In the table, 8 crystals of space group P6_3/mmc that contain silver are given with their formation energy, density of states near the Fermi level and density, which were obtained from r2SCAN calculations in the unnamed plane-wave code.

```
crystal	formation energy (eV/atom)	DOS within 0.2 eV of the Fermi level (states/eV per atom)	density (g/cm³)
MgAg3	-0.12	0.253	8.267
Ag3Pd	-0.07	0.262	10.741
Ag3Pt	0.00	0.269	12.913
Ag3Au	-0.05	0.274	12.428
LiAgGe	-0.12	0.296	6.171
Ag2SiPb	0.58	0.316	8.350
Al3Ag	0.24	0.411	4.368
TiAg3	0.14	0.719	8.924
```

Crystals with a higher formation energy tend to have a higher density of states near the Fermi level as well. An exception is found for Ag3Pt and LiAgGe: the formation energy of Ag3Pt is higher (0.00 eV/atom against -0.12 eV/atom), yet its density of states near the Fermi level is lower (0.269 states/eV per atom against 0.296 states/eV per atom).